What follows is a table of 8 crystals of space group Fm-3m. The mean nearest-neighbour distance, density of states near the Fermi level and Fermi velocity in it were calculated at the PBE level with VASP.

| crystal | mean nearest-neighbour distance (Å) | DOS within 0.2 eV of the Fermi level (states/eV per atom) | mean Fermi velocity (×10⁵ m/s) |
|---|---|---|---|
| Ti3Mo | 2.78 | 1.7 | 3.15 |
| Ag3Mo | 2.82 | 1.2 | 1.57 |
| Li3La | 3.23 | 1.2 | 2.07 |
| Sr3Cd | 3.78 | 1.0 | 2.81 |
| YAg3 | 3.00 | 0.6 | 6.04 |
| ZnPb3 | 3.34 | 0.5 | 10.06 |
| Li3Cd | 2.88 | 0.5 | 7.76 |
| Li3Zn | 2.77 | 0.4 | 7.51 |

In this set, Sr3Cd has the largest mean nearest-neighbour distance, 3.78 Å, and Li3Zn the smallest, 2.77 Å. Sorting by mean nearest-neighbour distance doesn't put the density of states near the Fermi level values in any recognisable order for this table. The mean nearest-neighbour distance hardly separates Ti3Mo (2.78 Å) from Li3Zn (2.77 Å), but the density of states near the Fermi level does: 1.7 states/eV per atom for the first and 0.4 states/eV per atom for the second.